PBE0+D3(BJ)-ATM calculations in the unnamed code gave the band gaps listed here for 11 crystals of three elements. All structures had been relaxed with PBE first. The mean atomic mass follows directly from the formula.

| crystal | structure | mean atomic mass (u) | band gap (eV) |
|---|---|---|---|
| Ge3SnC4 | R-3m | 48 | 1.4 |
| ZnHg4S5 | R3m | 103 | 1.3 |
| Si4SnC5 | R3m | 29 | 2.6 |
| Na3LiI4 | R-3m | 73 | 5.4 |
| ScInN2 | Imma | 47 | 2.3 |
| AlAgSe2 | I-42d | 73 | 2.8 |
| Ge3SnC4 | Pm | 48 | 1.3 |
| TiZnO3 | C2/m | 32 | 4.3 |
| AlCuSe2 | I-42d | 62 | 2.8 |
| Na3CuI4 | R-3m | 80 | 4.0 |
| ScInN2 | P4/mmm | 47 | 2.1 |

The 3 crystals that contain carbon average 1.8 eV in band gap, the others 3.1 eV. Here mean atomic mass and band gap vary without a clear connection.